Crystals that contain tellurium: formation energy and band gap

This memo covers 8 crystals that contain tellurium. Their formation energy and band gap were calculated with VASP using r2SCAN, and the results are tabulated below. The mean atomic mass is derived from the formula, not from the calculations.

| crystal | structure | formation energy (eV/atom) | mean atomic mass (u) | band gap (eV) |
|---|---|---|---|---|
| Li2TeO4 | Cmcm | -1.570 | 29 | 2.8 |
| GeSnTe2 | Fd-3m | -0.122 | 112 | 0.3 |
| BiSbTe2Se | Imm2 | -0.021 | 133 | 0.0 |
| Ag3Bi2SbTe6 | P-3m1 | -0.154 | 136 | 0.0 |
| LaBiTe2O | P4/nmm | -1.749 | 124 | 0.7 |
| TlAgTe | P-6m2 | -0.239 | 147 | 0.0 |
| Al2TeSeS | Cc | -0.961 | 59 | 3.0 |
| Au3BiTe4 | C2/m | -0.096 | 164 | 0.0 |

Broadly, band gap and mean atomic mass move in opposite directions: where the band gap is larger, the mean atomic mass is usually lower. LaBiTe2O and GeSnTe2 are an exception: the band gap of LaBiTe2O is larger (0.7 eV against 0.3 eV), but its mean atomic mass of 124 u is higher than that of GeSnTe2 (112 u). Splitting the table, the 4 crystals that contain bismuth give a mean band gap of 0.2 eV and the others 1.5 eV.